All the values in the table below come from calculations, not measurements: PBEsol in GPAW 26.7.0 was used to work out the minimum optical phonon frequency, maximum zone-centre phonon frequency without LO shift and band gap of 11 crystals that contain antimony.

```
crystal     structure  min. optical phonon at Γ (cm⁻¹)  max. phonon at Γ, no LO shift (cm⁻¹)  band gap (eV)
LuNiSb   half-Heusler                              162                                197.48           0.21
GaInSb2         P-4m2                               42                                202.35           0.00
In2SbAs         P-4m2                               41                                198.74           0.00
CdAgSb   half-Heusler                               92                                133.87           0.00
LiBeSb         P4/nmm                               24                                490.05           0.63
InBSbP            R3m                               63                                681.29           0.39
NaSnSb         P4/nmm                               46                                166.34           0.00
Ca4Sb2O        I4/mmm                               78                                348.62           0.85
Cu2AgSb         F-43m                               63                                130.34           0.00
ScGaSb2          P3m1                               23                                229.90           0.50
NbRuSb   half-Heusler                              190                                234.57           0.32
```

Broadly speaking, where the band gap is larger, the maximum zone-centre phonon frequency without LO shift is higher as well. Compared with GaInSb2, LuNiSb has the larger band gap (0.21 eV against 0.00 eV), yet its maximum zone-centre phonon frequency without LO shift of 197.48 cm⁻¹ is lower than the 202.35 cm⁻¹ of GaInSb2.

Keep in mind that PBEsol tends to give band gaps smaller than those measured.